Results for crystals of space group P-6m2: elastic constant C11, mean nearest-neighbour distance and elastic constant C44

For 8 crystals of space group P-6m2, the elastic constant C11, mean nearest-neighbour distance and elastic constant C44 were calculated with UPET 0.3.1 at the PET-MAD-S 1.6 level. The results are given in the table.

```
crystal   C11 (GPa)  mean nearest-neighbour distance (Å)  C44 (GPa)
SnPbP2         54.4                               2.7232         30
LiY6Sc         58.6                               3.4649         12
BaAs           69.6                               2.9871         17
ZrHf5         146.6                               3.1448         39
Pt4GeSn       213.4                               2.6482         18
V6AlSiC4      379.6                               2.1171        160
HfMo3N4       460.6                               2.1668        137
PtRu9         466.4                               2.6341        118
```

The highest elastic constant C11 in the table is found for PtRu9 (466.4 GPa), and the lowest for SnPbP2 (54.4 GPa). A higher elastic constant C11 is, in most cases, accompanied by a smaller mean nearest-neighbour distance. Not every pair fits. For ZrHf5 the elastic constant C11 is 146.6 GPa and the mean nearest-neighbour distance is 3.1448 Å. For SnPbP2 they are 54.4 GPa and 2.7232 Å. The mean nearest-neighbour distance of ZrHf5 is larger, although its elastic constant C11 is higher.